**Results for crystals of space group Cmce: formation energy and band gap on the k-point mesh**

For 13 crystals of space group Cmce, we calculated the formation energy and band gap on the k-point mesh with PBE+U, using VASP 6.6.1. The results are collected in the following table. Gaps under 0.1 eV are given as zero.

```
crystal     formation energy (eV/atom)  gap on the k-point mesh (eV)
Rb2CrO3                          -1.97                           2.0
KSrVO3                           -2.48                           1.6
RbSrMnO3                         -2.22                           0.1
EuGeN2                           -0.68                           0.7
Ca4Co2O7                         -2.49                           1.1
Ca4V2O7                          -2.94                           1.2
Cr2Fe2NiO8                       -1.69                           1.0
V2CoNi2O8                        -1.89                           2.5
Sr2Sc2CoO6                       -2.96                           0.0
V2MnFe2O8                        -2.11                           2.2
Ti2Mn2FeO8                       -2.58                           0.0
Sr4Fe2O7                         -2.61                           2.3
CoPb2F6                          -2.54                           2.9
```

Looking at the formation energy column, the values range from -2.96 eV/atom for Sr2Sc2CoO6 up to -0.68 eV/atom for EuGeN2. Knowing the formation energy of a crystal here does not tell you much about its band gap on the k-point mesh.